Calculated maximum shift of a host atom, outward shift of the neighbours and defect formation energy of point defects in crystals that contain gallium

In this exercise we work with 10 point defects in crystals that contain gallium, whose maximum shift of a host atom, outward shift of the neighbours and defect formation energy were computed at the PET-OMat-S level in UPET 0.3.1.

| crystal | crystal structure | defect | max. shift of a host atom (Å) | mean outward shift of neighbours (Å) | defect formation energy (eV) |
|---|---|---|---|---|---|
| Al2Ga2GeO8 | C2/m | Ge-on-Ga antisite, cell of 26 atoms | 0.06 | -0.049 | 2.219 |
| ScGa3O6 | R3 | Ga-on-Sc antisite, cell of 40 atoms | 0.10 | -0.067 | 4.167 |
| AlGaInP3 | P3m1 | Ga vacancy (site 1 of 2), cell of 35 atoms | 0.12 | -0.039 | 4.215 |
| Al2Ga4SbAs5 | P3m1 | As-on-Ga antisite (site 4 of 4), cell of 36 atoms | 0.14 | 0.121 | 1.786 |
| Ga3InO6 | R3 | In-on-Ga antisite (site 2 of 3), cell of 40 atoms | 0.16 | 0.112 | 0.830 |
| Al3GaP4 | Amm2 | P vacancy (next to 4 Al), cell of 31 atoms | 0.16 | -0.096 | 3.826 |
| Al2Ga5As7 | R3m | Ga vacancy (site 4 of 5), cell of 41 atoms | 0.21 | -0.177 | 3.073 |
| Ga6SbAs5 | P3m1 | Ga vacancy (site 2 of 6), cell of 35 atoms | 0.26 | -0.182 | 2.776 |
| Al3Ga4Sb7 | R3m | Al vacancy (site 3 of 3), cell of 41 atoms | 0.32 | -0.240 | 2.202 |
| ScAl2GaO6 | R3 | Ga vacancy, cell of 39 atoms | 0.45 | 0.199 | 7.894 |

If the crystals are sorted by maximum shift of a host atom, the outward shift of the neighbours column does not follow in any clear way. Of all entries, the Ga vacancy in ScAl2GaO6 shows the largest outward shift of the neighbours (0.199 Å), while the Al vacancy in Al3Ga4Sb7 shows the smallest (-0.240 Å). Among the crystals, 4 contain oxygen. Their mean outward shift of the neighbours is 0.049 Å, while that of the others is -0.102 Å. Here the defects carry no charge, and the energies assume atoms are exchanged with the pure elements.